Crystals that contain manganese: band gap on the k-point mesh, net spin moment per atom and formation energy

Calculations with PBE+U in VASP 6.6.1 give the band gap on the k-point mesh, net spin moment per atom and formation energy of 17 crystals that contain manganese, collected in the table below. Gaps under 0.1 eV are given as zero. A word of caution: calculations like these do not show that each crystal can be made, and some have never existed outside of paper.

```
crystal      structure  gap on the k-point mesh (eV)  net moment per atom (μB)  formation energy (eV/atom)
Mn6Cu2AgO12        P-3                           0.0                      1.00                       -1.58
Mn4CdCoO8        F-43m                           0.0                      0.93                       -1.78
MnHgF3            Cmcm                           0.0                      0.88                       -2.24
Na3Mn6O13         C2/m                           0.0                      0.86                       -1.82
SrMn2O5             C2                           0.0                      0.76                       -2.19
Li2ZrMnF8          I-4                           5.0                      0.42                       -3.55
Na5MnSbO6        P-31c                           0.2                      0.39                       -1.69
MnCdGeO5          C2/c                           0.7                      0.38                       -1.82
Cs5Mn2FeO6       I-42d                           1.1                      0.36                       -1.60
MnAg5F8            P-1                           0.8                      0.29                       -1.65
MnTl3Ag2F9      Pmc2_1                           0.6                      0.20                       -2.02
TiMnO3             R-3                           2.6                      0.00                       -2.96
Mn4GaInO7     P6_3/mmc                           0.1                      0.00                       -2.02
V2Mn4O9          P-3c1                           1.1                      0.00                       -2.20
LaMnSi2O7         Cmme                           1.6                      0.00                       -3.13
KLi2MnO3          Cmcm                           1.0                      0.00                       -1.88
MnCr4O7             Cc                           1.1                      0.00                       -2.02
```

As a rule, the band gap on the k-point mesh falls as the net spin moment per atom rises in this table. Not every pair fits. With a net spin moment per atom of 0.42 μB, Li2ZrMnF8 is ahead of Mn4GaInO7 at 0.00 μB, but its band gap on the k-point mesh of 5.0 eV is larger than the 0.1 eV of Mn4GaInO7.